### Calculated maximum shift of a host atom and defect formation energy of point defects in crystals that contain mercury

For 15 point defects in crystals that contain mercury, the maximum shift of a host atom and defect formation energy given below were calculated with MACE-MPA-0 using MACE 0.3.16.

```
crystal        crystal structure                                                                         defect  max. shift of a host atom (Å)  defect formation energy (eV)
MgHgS2                       R3m                                                   Mg vacancy, cell of 27 atoms                           0.21                           4.6
ZnCd2Hg3Te6                 P3m1                              Cd-on-Hg antisite (site 2 of 3), cell of 36 atoms                           0.01                          −0.6
Zr3Hg                      Pm-3n                                            Zr-on-Hg antisite, cell of 32 atoms                           0.02                           1.4
LaHg2                     P6/mmm           La vacancy, −1% biaxial strain in the (0001) plane, cell of 35 atoms                           0.16                           2.0
Zn2Hg2SeS3                  P3m1                     Zn-on-Hg antisite (next to 1 S and 3 Se), cell of 32 atoms                           0.28                          −1.3
Zn5HgSe6                      Pm                                     Se vacancy (site 3 of 6), cell of 23 atoms                           1.43                           3.7
Hg6Te3Se2S                  P3m1                              Hg-on-Se antisite (site 2 of 2), cell of 36 atoms                           0.35                           1.3
Ba2Hg3Pd7O14                C2/m                                              Hg interstitial, cell of 27 atoms                           0.18                           1.3
CaHg                        Cmmm            Hg vacancy, +1% biaxial strain in the (110) plane, cell of 31 atoms                           0.02                           1.2
Cd2HgSeS2                   P3m1  Se-on-Hg antisite, +1.6% biaxial strain in the (0001) plane, cell of 24 atoms                           0.19                           1.4
Zn3Hg3Te2Se3S               P31m                                              Hg interstitial, cell of 37 atoms                           0.92                           1.6
Na4HgP2                     R-3m                                               P interstitial, cell of 29 atoms                           2.04                           1.0
ZnHgTeSe                    P3m1                                              Hg interstitial, cell of 37 atoms                           0.21                           1.5
Cu2HgSnSe4                 I-42m                                            Sn-on-Se antisite, cell of 32 atoms                           0.34                           1.1
ZnCdHgS3                    P3m1                                            Cd-on-Hg antisite, cell of 24 atoms                           0.03                          −1.0
```

The P interstitial in Na4HgP2 shows the largest maximum shift of a host atom in the table (2.04 Å), while the Cd-on-Hg antisite in ZnCd2Hg3Te6 shows the smallest maximum shift of a host atom (0.01 Å). The table shows no clear relation between the maximum shift of a host atom and the defect formation energy. Each defect is neutral, and its energy is calculated for atoms exchanged with the pure elements.